# Mean nearest-neighbour distance and band gap calculated for single layers

A table of 18 single layers is given below, with the mean nearest-neighbour distance and band gap of each. These quantities were computed with PBE, and SIESTA was used for the calculations.

| crystal | mean nearest-neighbour distance (Å) | band gap (eV) |
|---|---|---|
| TiWTe4 | 2.7831 | 0.00 |
| MnSeS | 2.4037 | 0.00 |
| HfPtSe4 | 2.6008 | 0.88 |
| HfTe5 | 2.9380 | 0.00 |
| NbSe2 | 2.6336 | 0.00 |
| GeSnO4 | 2.0069 | 2.50 |
| ReTeSe | 2.6236 | 0.00 |
| Sc2GeTe4 | 2.8749 | 0.00 |
| CuSnO2 | 2.0458 | 0.00 |
| Ta2PdTeSe3S2 | 2.5276 | 0.00 |
| NbSnS4 | 2.5178 | 0.00 |
| ZnO | 2.0161 | 1.10 |
| InCl | 2.8929 | 2.83 |
| TaSnSe3S | 2.5672 | 0.00 |
| Pb4S3O | 2.6396 | 1.01 |
| Zn2PCl | 2.3737 | 0.47 |
| PbS | 2.8453 | 1.40 |
| Bi2Se3 | 2.9481 | 0.93 |

The band gap does not follow the mean nearest-neighbour distance in any clear way for the crystals listed here. The smallest mean nearest-neighbour distance in this set, 2.0069 Å, belongs to GeSnO4, and the largest mean nearest-neighbour distance, 2.9481 Å, belongs to Bi2Se3. If Sc2GeTe4 is compared with InCl, almost equal values of mean nearest-neighbour distance are found, 2.8749 Å and 2.8929 Å. The band gap is clearly different, though: 0.00 eV and 2.83 eV.